Crystals that contain zinc and their calculated minimum optical phonon frequency, elastic constant C44 and shear modulus

Here are 7 crystals that contain zinc with their minimum optical phonon frequency, elastic constant C44 and shear modulus. Every value comes from a SevenNet-0+D3(BJ) calculation in SevenNet 0.13.0.

| crystal | structure | min. optical phonon at Γ (cm⁻¹) | C44 (GPa) | shear modulus (GPa) |
|---|---|---|---|---|
| ZnGeN2 | R3m | 127.2 | 57.73 | 66.2 |
| MgZnCo4O8 | F-43m | 147.3 | 73.37 | 54.1 |
| HfZn2O4 | spinel | 104.8 | 60.03 | 42.3 |
| MgZnF4 | P-42_1m | 71.1 | 38.89 | 40.0 |
| Zn4TeSe3 | P3m1 | 34.0 | 16.25 | 18.8 |
| Mg2Zn5Te6S | R3m | 18.5 | 11.26 | 13.8 |
| Zn5Hg2Te6S | R3m | 11.2 | 8.62 | 11.0 |

MgZnCo4O8 has the highest minimum optical phonon frequency in the table, 147.3 cm⁻¹, while Zn5Hg2Te6S has the lowest, 11.2 cm⁻¹. Crystals with a higher minimum optical phonon frequency tend to have a higher shear modulus as well, though not in every case. Compare MgZnCo4O8 and ZnGeN2. The minimum optical phonon frequency of MgZnCo4O8 is higher (147.3 cm⁻¹ against 127.2 cm⁻¹), but its shear modulus is lower (54.1 GPa against 66.2 GPa). Averaged over the 3 crystals that contain tellurium, the minimum optical phonon frequency is 21.2 cm⁻¹, against 112.6 cm⁻¹ for the rest.